## Poisson's ratio, maximum zone-centre phonon frequency without LO shift, elastic constant C44 and lattice parameter a for a set of crystals of space group I-4 that contain sulfur

Listed here are 16 crystals of space group I-4 that contain sulfur together with their Poisson's ratio, maximum zone-centre phonon frequency without LO shift, elastic constant C44 and lattice parameter a. The calculations used PET-OMat-S as implemented in UPET 0.3.1.

```
crystal    Poisson's ratio  max. phonon at Γ, no LO shift (cm⁻¹)  C44 (GPa)  a (Å)
ScTlAg2S4             0.41                                   322         14   5.92
TlFeAg2S4             0.37                                   315         21   5.80
AlTlAg2S4             0.36                                   401         22   5.87
In2HgS4               0.26                                   302         22   5.82
SiGeS4                0.21                                   508         23   5.77
Na2AlGaS4             0.34                                   428         24   6.30
Na2BeSnS4             0.31                                   508         24   6.31
LiIn2AgS4             0.33                                   336         24   5.85
BeAg2SnS4             0.34                                   492         25   5.75
HfZnCu2S4             0.37                                   364         28   5.42
LiBePS4               0.26                                   555         29   5.64
Li2BeSnS4             0.29                                   502         31   5.59
VZnCu2S4              0.36                                   393         32   5.33
Li2InBS4              0.32                                   604         33   5.54
GaCuHg2S4             0.32                                   316         34   5.71
Al4SeC2S              0.24                                   738         93   5.13
```

The elastic constant C44 is highest for Al4SeC2S and lowest for ScTlAg2S4, at 93 GPa and 14 GPa respectively. As a rule, the entries with a larger lattice parameter a are those with a lower elastic constant C44. Na2AlGaS4 and TlFeAg2S4 go against this: Na2AlGaS4 has the larger lattice parameter a of the two (6.30 Å against 5.80 Å), yet its elastic constant C44 is higher, 24 GPa against 21 GPa.